# On the mean nearest-neighbour distance and density of crystals that contain sulfur

We calculated the mean nearest-neighbour distance and density of 15 crystals that contain sulfur with SevenNet-0 in SevenNet 0.13.0. The table reports the results.

| crystal | structure | mean nearest-neighbour distance (Å) | density (g/cm³) |
|---|---|---|---|
| KYS2 | R-3m | 2.8862 | 3.025 |
| NaCrS2 | R-3m | 2.5422 | 3.183 |
| PdPtS2 | P-3m1 | 2.5259 | 9.080 |
| Pd3Bi2S2 | R-3m | 2.5198 | 8.841 |
| Li2S | antifluorite | 2.4776 | 1.629 |
| La2ZnNiS6 | R-3 | 2.4716 | 4.952 |
| ZnCdSeS | Pm | 2.4613 | 4.834 |
| Zn2CdS3 | Cmc2_1 | 2.3974 | 4.261 |
| In2NiS4 | spinel | 2.3859 | 4.677 |
| Cu2HgGeS4 | I-42m | 2.3287 | 5.359 |
| MnS2 | Pa-3 | 2.2963 | 4.696 |
| VCoS4 | Cmmm | 2.2305 | 4.167 |
| CoS2 | Pa-3 | 2.1942 | 4.896 |
| Zn4SO3 | P-43m | 2.0684 | 5.023 |
| LiCS2 | P2_1/c | 1.8636 | 1.982 |

Of all crystals in the table, PdPtS2 has the highest density, at 9.080 g/cm³. The lowest density belongs to Li2S, at 1.629 g/cm³. No clear trend links the mean nearest-neighbour distance to the density here.

Such calculations cannot establish that all of these crystals can be made. Some of them have only been described on paper.